# Calculated minimum optical phonon frequency, shear modulus, elastic constant C33 and elastic constant C13 of crystals that contain molybdenum

For this exercise I calculated the minimum optical phonon frequency, shear modulus, elastic constant C33 and elastic constant C13 of 11 crystals that contain molybdenum with MACE-MPA-0, running MACE, and collected the results in the table below.

```
crystal      structure  min. optical phonon at Γ (cm⁻¹)  shear modulus (GPa)  C33 (GPa)  C13 (GPa)
MoC            WC type                           441.31               146.34        758        258
CrMoN2            P3m1                           114.59               171.30        745        241
TaMoN2             P-6                            43.70                63.71        430        183
TiMo2        CdI2 type                           190.40                73.55        280        174
V3CrMoN5          P3m1                            86.24               122.89        500        171
Nb2MoCN2        I4/mmm                           101.06                81.08        323        171
Nb3AlCuMo3          R3                           106.80                85.61        261        141
Ti3Al2Mo3C4       P3m1                            63.04               120.41        296        127
CuAgIrMo          P3m1                            48.47                50.76        229         91
La2ZnMo3O10      I-4m2                            34.94                38.76        102         72
Ba2MoPbO6       P4/mmm                           -67.64                53.35        168         50
```

Of all entries, MoC has the highest minimum optical phonon frequency, at 441.31 cm⁻¹, and Ba2MoPbO6 the lowest, at -67.64 cm⁻¹. I see a tendency for elastic constant C13 and minimum optical phonon frequency to go up together, with some exceptions. Compare TaMoN2 with Nb3AlCuMo3: with elastic constant C13 values of 183 GPa and 141 GPa, the elastic constant C13 of TaMoN2 is higher. Its minimum optical phonon frequency, however, is lower, at 43.70 cm⁻¹ against 106.80 cm⁻¹. A word on reading the phonon frequencies below: any negative value is really an imaginary frequency shown with a minus sign. Such a frequency means that the structure is not stable in this form.